The table below lists the mean nearest-neighbour distance and effective hole mass of 6 crystals of space group Pmmm. All values were calculated with PBE in VASP.

| crystal | mean nearest-neighbour distance (Å) | hole mass (mₑ) |
|---|---|---|
| K2SnPbICl5 | 3.034 | 0.15 |
| CsGeI2Cl | 3.086 | 0.41 |
| TiPb3F10 | 2.298 | 1.55 |
| ZrHfGe2O8 | 1.989 | 2.08 |
| HfSiO4 | 1.905 | 2.41 |
| ZrTiO4 | 2.022 | 2.41 |

The largest mean nearest-neighbour distance belongs to CsGeI2Cl (3.086 Å), and the smallest to HfSiO4 (1.905 Å). There is a tendency here: a larger effective hole mass usually goes along with a smaller mean nearest-neighbour distance. CsGeI2Cl and K2SnPbICl5 go against this. With 0.41 mₑ, CsGeI2Cl has the larger effective hole mass (for K2SnPbICl5 it is 0.15 mₑ), but the mean nearest-neighbour distance of CsGeI2Cl, 3.086 Å, is larger than that of K2SnPbICl5, 3.034 Å.